# Crystals of three elements: density and formation energy

Below are the density and formation energy of 12 crystals of three elements. We calculated them with PBEsol, using VASP 6.6.1. Bear in mind that the mean atomic mass is not a computed value. The formula fixes it.

\begin{tabular}{lrrrr}
\hline
crystal & structure & mean atomic mass (u) & density (g/cm³) & formation energy (eV/atom) \\
\hline
TiCuPt & half-Heusler & 102 & 10.69 & -0.10 \\
CdSnO3 & Pca2\_1 & 56 & 7.45 & -1.43 \\
NaBiF6 & Fm-3m & 43 & 3.61 & -2.16 \\
CrMo2N3 & R32 & 48 & 8.59 & -0.63 \\
Zn2CdO3 & P31m & 49 & 6.10 & -1.31 \\
Ta3ZnGa & Cmmm & 136 & 13.98 & -0.14 \\
ZrFe2Sn2 & I4/mmm & 88 & 8.06 & 0.01 \\
Mg3Ni4Si3 & Pm & 39 & 4.65 & -0.43 \\
ZrGe3O8 & Cm & 36 & 5.26 & -2.11 \\
Ni6Bi5Sb & R32 & 127 & 11.35 & -0.10 \\
RbIn6Ag4 & P-6m2 & 110 & 7.75 & -0.09 \\
CrMo2N3 & P-3m1 & 48 & 8.62 & -0.64 \\
\hline
\end{tabular}

- Compare the density with the mean atomic mass. In most cases the crystal whose density is higher also has the higher mean atomic mass.
- CrMo2N3 (P-3m1) and RbIn6Ag4 break the pattern. With 8.62 g/cm³ against 7.75 g/cm³, CrMo2N3 (P-3m1) has the higher density. Its mean atomic mass of 48 u is lower than the 110 u of RbIn6Ag4.
- Why is RbIn6Ag4 less dense than CrMo2N3 (P-3m1), despite heavier atoms? Each atom takes up 23.5 Å³, against 9.2 Å³. The extra room outweighs the extra mass. Density is mass per atom divided by volume per atom.
- Of all the crystals here, Ta3ZnGa has the highest density: 13.98 g/cm³. At the other end sits NaBiF6, with 3.61 g/cm³.